Table: bulk modulus and elastic constant C33 for crystals of space group P-3m1

We ran SevenNet-l3i5 calculations in SevenNet on 19 crystals of space group P-3m1 and collected their bulk modulus and elastic constant C33 in the table below. The mean atomic mass is not a calculated result. It follows directly from the formula.

```
crystal      bulk modulus (GPa)  mean atomic mass (u)  C33 (GPa)
Zn2SnTeSe2                   54                 89.17       81.2
Gd8Se3SO8                   103                 82.75      167.2
CuAu5Sn6                     69                146.72       87.8
Mn2CoO3                     140                 36.13      236.7
Ba2SrO3                      73                 68.38      131.8
CdGe2Te3                     46                106.74       71.0
Zr3Mo3Si2C4                 199                 55.48      266.6
ZrAlN2                      218                 36.55      635.4
AlGaAu2O4                   168                 69.33      384.5
AlGa3Cu4O8                  158                 38.65      485.0
YScAl2O6                    179                 28.38      270.0
Ta3Mo3Si2C4                 200                 77.91      230.7
HfAl2PbO6                   147                 53.56      286.0
Ag3Bi2SbS6                   61                 87.97       67.8
Sr3HfTi2O9                  163                 45.41      273.8
CaMg2Bi2                     35                101.33       55.7
ScGa2InSe6                   23                 77.30       27.6
Mg6SeSO4                    118                 26.74      195.3
La2ScIn9                     48                113.01       72.5
```

The bulk modulus ranges from 23 GPa for ScGa2InSe6 up to 218 GPa for ZrAlN2. If you sort by elastic constant C33, you will see the bulk modulus climb along with it for most of the crystals, though not for every one. Take AlGa3Cu4O8 (elastic constant C33 485.0 GPa, bulk modulus 158 GPa) and Ta3Mo3Si2C4 (elastic constant C33 230.7 GPa, bulk modulus 200 GPa). The first has the higher elastic constant C33, but its bulk modulus is lower, which goes against the trend.